**Films that contain sulfur, with calculated electron affinity and ionisation energy**

Each row of the table is one of 12 films that contain sulfur, and the columns give its electron affinity and ionisation energy. The numbers were calculated in VASP with PBE. All crystal structures were first relaxed with PBEsol, and the calculations were then done on those structures.

```
crystal          crystal structure    film  electron affinity (eV)  ionisation energy (eV)
CdS(10-10)               NiAs type   9.9 Å                   4.944                    5.69
SrSnS3(010)                   Pnma   7.7 Å                   4.358                    5.47
AlTlSeS(11-20)                 R3m   5.5 Å                   3.299                    5.40
PdSeS(010)                  P2_1/c   5.8 Å                   4.618                    5.15
GaCuSeS(010)                    Cc  15.4 Å                   4.190                    5.14
PdS2(010)                     Pbca   8.4 Å                   4.802                    4.94
Ge3TeSeS(11-20)               P3m1   6.0 Å                   4.103                    4.60
Pb6Te3Se2S(010)               C2/m  19.9 Å                   4.165                    4.59
KBiS2(11-20)                  R-3m  12.3 Å                   2.587                    4.43
Li3AuS2(010)                  Ibam   5.6 Å                   1.857                    4.30
Pb6SeS5(100)                  C2/m  18.9 Å                   4.075                    4.14
BaCu2S2(100)                I4/mmm   5.8 Å                   3.475                    3.53
```

As a rule, the ionisation energy is higher where the electron affinity is larger. This is a tendency, not a strict law. Pb6Te3Se2S(010) and AlTlSeS(11-20) are an example where the tendency fails: the electron affinity of Pb6Te3Se2S(010) is larger (4.165 eV against 3.299 eV), and still its ionisation energy, 4.59 eV, is lower than the 5.40 eV found for AlTlSeS(11-20).

A further exception is PdS2(010). Its electron affinity is larger than that of SrSnS3(010) (4.802 eV against 4.358 eV), but its ionisation energy is lower (4.94 eV against 5.47 eV). Of the crystals listed, CdS(10-10) has the highest ionisation energy (5.69 eV) and BaCu2S2(100) the lowest (3.53 eV).